## Gap between filled and empty levels and maximum atomic spin moment of point defects in crystals that contain tellurium

The gap between filled and empty levels and maximum atomic spin moment reported here for 13 point defects in crystals that contain tellurium are calculated values. I obtained them with HSE06, as implemented in VASP, and list them in the table. Before these calculations, I had relaxed all structures with rev-vdW-DF2.

```
crystal      crystal structure                                                                defect  gap between filled and empty levels (eV)  max. spin moment of an atom (μB)
WMoTe2Se2                 P3m1                     Mo-on-Te antisite (next to 3 W), cell of 24 atoms                                      0.45                             1.669
WMoTe3Se                  P3m1                                     Li interstitial, cell of 25 atoms                                      0.00                             0.462
WMoTe4                   P-6m2                                            Al-doped, cell of 24 atoms                                      0.00                             0.295
MoTeSe                   P-6m2                                   Mo-on-Se antisite, cell of 24 atoms                                      0.63                             2.120
Sc2Ge2Te5                P-3m1                                   Te-on-Sc antisite, cell of 36 atoms                                      0.00                             0.241
WMoTeS3                   P3m1                                   Mo-on-Te antisite, cell of 24 atoms                                      0.03                             1.786
MoTe2                      R3m                                                              8.33% Fe                                      0.40                             2.835
WMoTe3S                   P3m1  Br-doped, +2.4% biaxial strain in the (0001) plane, cell of 24 atoms                                      0.33                             1.045
Mo2TeSe3                  P3m1                     Mo-on-Se antisite (site 1 of 3), cell of 24 atoms                                      0.74                             2.039
WMoTe2S2                 P-6m2                                            Cl-doped, cell of 24 atoms                                      0.14                             0.572
GeBi2Sb2Te7               P3m1                                            Ti-doped, cell of 36 atoms                                      0.30                             1.034
Mo2Te3S                   P3m1                                      S interstitial, cell of 25 atoms                                      0.07                             0.000
GeBi4Te7                 P-3m1                                     Ge interstitial, cell of 37 atoms                                      0.00                             0.000
```

Splitting the table, the 10 crystals that contain molybdenum average 1.282 μB in maximum atomic spin moment, while the others average 0.425 μB. The gap between filled and empty levels and the maximum atomic spin moment broadly go together in this table. A larger gap between filled and empty levels usually comes with a larger maximum atomic spin moment. An exception is the S interstitial in Mo2Te3S: its gap between filled and empty levels of 0.07 eV is larger than that of the Li interstitial in WMoTe3Se (0.00 eV), but its maximum atomic spin moment is smaller, 0.000 μB compared with 0.462 μB.